### A table of electron affinity, ionisation energy and mean nearest-neighbour distance for films that contain indium

For 13 films that contain indium we calculated the electron affinity, ionisation energy and mean nearest-neighbour distance with PBEsol, using Quantum ESPRESSO, and the results are collected in the table below.

\begin{tabular}{lrrrrr}
\hline
crystal & crystal structure & film & electron affinity (eV) & ionisation energy (eV) & mean nearest-neighbour distance (Å) \\
\hline
GaInO3(11-20) & R3c & 7.9 Å & 5.5 & 6.95 & 1.9392 \\
In2O3(100) & Pbcn & 15.9 Å & 4.9 & 5.89 & 2.1133 \\
InP(110) & – & 8 Å, P at the surface & 4.0 & 5.23 & 2.5207 \\
ScInN2(11-20) & P3m1 & 5.3 Å & 3.5 & 4.49 & 2.0462 \\
InBr(010) & Cmcm & 12.1 Å & 3.2 & 4.28 & 2.9794 \\
Ga3InO6(100) & – & 12 Å, In at the surface & 4.6 & 6.75 & 1.8808 \\
InTe(101) & I4/mcm & 5.4 Å & 4.1 & 4.64 & 2.8802 \\
AgInTe2(11-20) & R3m & 6.9 Å & 4.7 & 5.03 & 2.7252 \\
InCd2CuS4(100) & I-42m & 8.5 Å & 4.0 & 4.94 & 2.3693 \\
In3As2P(11-20) & P3m1 & 4.2 Å & 3.6 & 5.19 & 2.5411 \\
Sc2InN3(001) & – & 10 Å, Sc at the surface & 3.1 & 3.81 & 2.1362 \\
InAlN2(100) & Pna2\_1 & 8.6 Å & 4.3 & 5.38 & 1.8937 \\
Sc3InN4(010) & C2/m & 6.4 Å & 3.2 & 4.20 & 2.0764 \\
\hline
\end{tabular}

At one end of the range sits GaInO3(11-20), whose electron affinity is 5.5 eV, and at the other end sits Sc2InN3(001), with 3.1 eV. On the whole, crystals with a larger electron affinity also tend to have a higher ionisation energy, although the trend is not without exceptions. A counterexample is InTe(101), whose electron affinity (4.1 eV) is larger than that of In3As2P(11-20) (3.6 eV) but whose ionisation energy (4.64 eV) is lower than the value for In3As2P(11-20) (5.19 eV). Taken as a group, the 3 crystals that contain oxygen average 5.0 eV in electron affinity, against 3.8 eV for all other entries.